### Crystals of space group Fm-3m that contain bromine compared by density and lattice parameter a

For 11 crystals of space group Fm-3m that contain bromine, the table gives the density and lattice parameter a as calculated with SevenNet-l3i5 in SevenNet 0.13.0. The formula gives the mean atomic mass directly, independent of the calculations.

| crystal | mean atomic mass (u) | density (g/cm³) | a (Å) |
|---|---|---|---|
| Li2AgSbBr6 | 72 | 3.447 | 11.1680 |
| Na2AgSbBr6 | 76 | 3.582 | 11.1870 |
| Na2TaBr6 | 78 | 4.107 | 10.4537 |
| K2AgSbBr6 | 79 | 3.674 | 11.2490 |
| K2ReBr6 | 83 | 4.077 | 10.6611 |
| Rb3SbBr6 | 86 | 3.186 | 12.1374 |
| Rb2AgSbBr6 | 88 | 4.058 | 11.2936 |
| Cs2AgSbBr6 | 97 | 4.414 | 11.3627 |
| Cs3HoBr6 | 104 | 3.633 | 12.4004 |
| Cs3LuBr6 | 105 | 3.740 | 12.3207 |
| Cs2TlBiBr6 | 116 | 4.340 | 12.1032 |

Where the lattice parameter a is larger, the mean atomic mass tends to be higher too. Compare Li2AgSbBr6 and Na2TaBr6. The lattice parameter a of Li2AgSbBr6 is larger, 11.1680 Å against 10.4537 Å, but its mean atomic mass is lower: 72 u against 78 u. Compare also Na2AgSbBr6 and K2ReBr6: the lattice parameter a is 11.1870 Å for Na2AgSbBr6 and 10.6611 Å for K2ReBr6, so Na2AgSbBr6 has the larger lattice parameter a. The mean atomic mass, however, is lower for Na2AgSbBr6 (76 u) than for K2ReBr6 (83 u).